Using VASP 6.6.1, the band gaps of the 8 crystals of space group Pn-3m collected in this table were computed with r2SCAN+rVV10. For every crystal, the structure entering these calculations had first been relaxed with r2SCAN. The column of mean atomic masses is derived from the formulas rather than computed.

```
crystal   mean atomic mass (u)  band gap (eV)
Zn3Sb2                      88           0.00
Cd3Sb2                     116           0.00
LiCu3O2                     38           0.00
Pd2Si3Ge                    62           0.00
Cu2O                        48           0.76
Rb3LiO2                     49           1.36
K3LiO2                      26           1.96
Na3LiO2                     18           3.07
```

Crystals with a larger band gap tend to have a lower mean atomic mass. An exception is Rb3LiO2: its band gap (1.36 eV) is larger than that of LiCu3O2 (0.00 eV), yet its mean atomic mass, 49 u, is higher than that of LiCu3O2 (38 u). A mean band gap of 1.43 eV is found for the 5 entries that contain oxygen, while the remaining entries give 0.00 eV.